**Calculated distance to the site's neighbours, density of states near the Fermi level and change in volume per atom of vanadium-doped crystals**

This table collects r2SCAN results for the distance to the site's neighbours, density of states near the Fermi level and change in volume per atom of 16 vanadium-doped crystals. I performed the calculations with the unnamed code.

```
crystal     crystal structure                     defect  mean distance to neighbours (Å)  DOS within 0.4 eV of the Fermi level (states/eV per atom)  change in volume (%)
ZrCo2Si2               I4/mmm  V-doped, cell of 25 atoms                            2.940                                                        0.5                −1.026
Ti                        hcp  V-doped, cell of 36 atoms                            2.870                                                        1.1                −0.630
TiTaSi4                  F222  V-doped, cell of 36 atoms                            2.818                                                        0.3                −0.713
TaAl3                  I4/mmm  V-doped, cell of 36 atoms                            2.780                                                        0.2                −0.756
Al5Mo                    R-3c  V-doped, cell of 48 atoms                            2.754                                                        0.2                −0.197
Hf3Ge2                 P4/mbm  V-doped, cell of 30 atoms                            2.714                                                        0.6                −1.381
ZrHfTi2Si8                 Cm  V-doped, cell of 24 atoms                            2.640                                                        0.3                −1.135
W2Si3Ge                  Cmmm  V-doped, cell of 24 atoms                            2.575                                                        0.2                −0.758
Ti5Si3               P6_3/mcm  V-doped, cell of 48 atoms                            2.563                                                        0.6                −0.621
TiS                 NiAs type  V-doped, cell of 36 atoms                            2.450                                                        0.6                −0.589
TaNbC2                   R-3m  V-doped, cell of 28 atoms                            2.207                                                        0.3                −1.014
WMo2C3                  P-6m2  V-doped, cell of 24 atoms                            2.175                                                        0.2                −0.991
HfTiN2                   Pmmn  V-doped, cell of 32 atoms                            2.152                                                        0.4                −0.570
TaMoN2                    P-6  V-doped, cell of 36 atoms                            2.105                                                        0.5                −0.820
TiMoN2                   C2/m  V-doped, cell of 32 atoms                            2.091                                                        0.4                −0.818
Sc4InN3              P6_3/mmc  V-doped, cell of 48 atoms                            2.041                                                        0.3                −1.299
```

I find the largest distance to the site's neighbours for V-doped ZrCo2Si2 and the smallest for V-doped Sc4InN3, at 2.940 Å and 2.041 Å respectively. I find no clear relation between the distance to the site's neighbours and the change in volume per atom in this set. I find a mean distance to the site's neighbours of 2.097 Å for the 4 crystals that contain nitrogen, and of 2.624 Å for all others. V-doped TaAl3 and V-doped Al5Mo have nearly the same distance to the site's neighbours (2.780 Å and 2.754 Å) but clearly different changes in volume per atom (−0.756 % and −0.197 %).